### Films with (11-20) faces and their calculated band gap, ionisation energy and electron affinity

Listed below are 8 films with (11-20) faces together with their band gap, ionisation energy and electron affinity. These quantities were computed at the HSE03 level, and VASP 6.6.1 was used for all calculations. Prior to these calculations, all structures were relaxed at the PBEsol level.

| crystal | crystal structure | film | band gap (eV) | ionisation energy (eV) | electron affinity (eV) |
|---|---|---|---|---|---|
| In2CS(11-20) | P3m1 | 5.7 Å | 0.7 | 4.98 | 4.28 |
| In3SbAs2(11-20) | P3m1 | 6.6 Å | 0.7 | 5.08 | 4.40 |
| Tl3IBr2(11-20) | P-6m2 | 9.1 Å | 2.9 | 5.45 | 2.59 |
| Al4GaP5(11-20) | R3m | 7.7 Å | 1.9 | 6.06 | 4.20 |
| ZnHgSe2(11-20) | P3m1 | 8.3 Å | 1.9 | 6.07 | 4.14 |
| LiAlS2(11-20) | P3m1 | 7.5 Å | 3.5 | 6.73 | 3.22 |
| AgHF2(11-20) | R-3m | 7.4 Å | 3.6 | 7.20 | 3.60 |
| TiTl2F6(11-20) | P-3m1 | 11.8 Å | 4.7 | 8.31 | 3.59 |

The electron affinity ranges from 2.59 eV for Tl3IBr2(11-20) to 4.40 eV for In3SbAs2(11-20). In most cases, the electron affinity is smaller where the band gap is larger. A deviation is observed for AgHF2(11-20) compared with Tl3IBr2(11-20). Its band gap is larger (3.6 eV against 2.9 eV), but its electron affinity (3.60 eV) is larger than that of Tl3IBr2(11-20) (2.59 eV).